# Volume per atom, degree of spin polarisation near the Fermi level and density across crystals that contain lead, as calculated

VASP calculations at the PBEsol level supplied the volume per atom, degree of spin polarisation near the Fermi level and density of the 10 crystals that contain lead collected here.

| crystal | volume per atom (Å³) | degree of spin polarisation (%) | density (g/cm³) |
|---|---|---|---|
| Sc2CoPb (P4/mmm) | 19.302 | 2 | 7.658 |
| Gd2Pd2Pb (P4/mbm) | 22.194 | 4 | 10.991 |
| Ti2SnPbO6 (Pmm2) | 19.295 | 13 | 4.455 |
| NbCrPb (P-62m) | 18.011 | 15 | 10.821 |
| TaFePb2O6 (Pmm2) | 12.604 | 47 | 9.844 |
| MnCo3Sn3Pb (R3) | 16.057 | 48 | 10.278 |
| FePb (P2_13) | 18.112 | 61 | 12.058 |
| HfRuPb2O6 (I4mm) | 12.971 | 80 | 10.113 |
| Ca2RuPbO6 (P4/mmm) | 13.356 | 81 | 6.023 |
| VPbO3 (P4mm) | 13.274 | 100 | 7.659 |

In most rows, degree of spin polarisation near the Fermi level and volume per atom pull in opposite directions: a higher degree of spin polarisation near the Fermi level usually comes with a smaller volume per atom. The rule does not hold for every pair. Ca2RuPbO6 has a higher degree of spin polarisation near the Fermi level than TaFePb2O6 (81 % against 47 %), yet a larger volume per atom (13.356 Å³ against 12.604 Å³). At the top stands VPbO3, whose degree of spin polarisation near the Fermi level of 100 % is the highest in the table. At the other end lies Sc2CoPb, at 2 %.